Point defects in crystals that contain nitrogen: defect formation energy, outward shift of the neighbours, density of states near the Fermi level and maximum shift of a host atom

The table lists defect formation energy, outward shift of the neighbours, density of states near the Fermi level and maximum shift of a host atom for 8 point defects in crystals that contain nitrogen. All values were calculated with PBEsol in VASP.

\begin{tabular}{lrrrrrr}
\hline
crystal & crystal structure & defect & defect formation energy (eV) & mean outward shift of neighbours (Å) & DOS within 0.4 eV of the Fermi level (states/eV per atom) & max. shift of a host atom (Å) \\
\hline
ZrNb2CN2 & I4/mmm & N-on-C antisite, cell of 30 atoms & -1.707 & 0.036 & 0.4 & 0.13 \\
HfTi5N6 & P2/m & N vacancy (site 3 of 4), cell of 23 atoms & 2.948 & 0.064 & 0.4 & 0.09 \\
Zr2Nb3CN4 & Cm & Nb-on-Zr antisite (next to 6 N), cell of 30 atoms & 1.589 & 0.007 & 0.3 & 0.11 \\
ZrMoN2 & P-6m2 & Mo-on-Zr antisite, cell of 36 atoms & 1.985 & -0.047 & 0.3 & 0.05 \\
HfTiCN & P4/mmm & C vacancy, cell of 31 atoms & 0.705 & 0.102 & 0.3 & 0.13 \\
Hf5CN4 & R-3m & Hf vacancy (site 2 of 3), cell of 29 atoms & 2.731 & 0.071 & 0.2 & 0.07 \\
Zr2CN & P4/nmm & C-on-N antisite, cell of 32 atoms & 1.984 & -0.012 & 0.2 & 0.02 \\
Al4Ga2As3N3 & P3m1 & Ga vacancy (4-fold site), cell of 35 atoms & -0.099 & 0.083 & 0.1 & 0.43 \\
\hline
\end{tabular}

Outward shift of the neighbours and maximum shift of a host atom tend to rise together. Where the outward shift of the neighbours is larger, the maximum shift of a host atom is mostly larger. An example that breaks the trend is the Hf vacancy in Hf5CN4, whose outward shift of the neighbours of 0.071 Å is larger than the 0.036 Å of the N-on-C antisite in ZrNb2CN2, but whose maximum shift of a host atom of 0.07 Å is smaller than the 0.13 Å of the N-on-C antisite in ZrNb2CN2.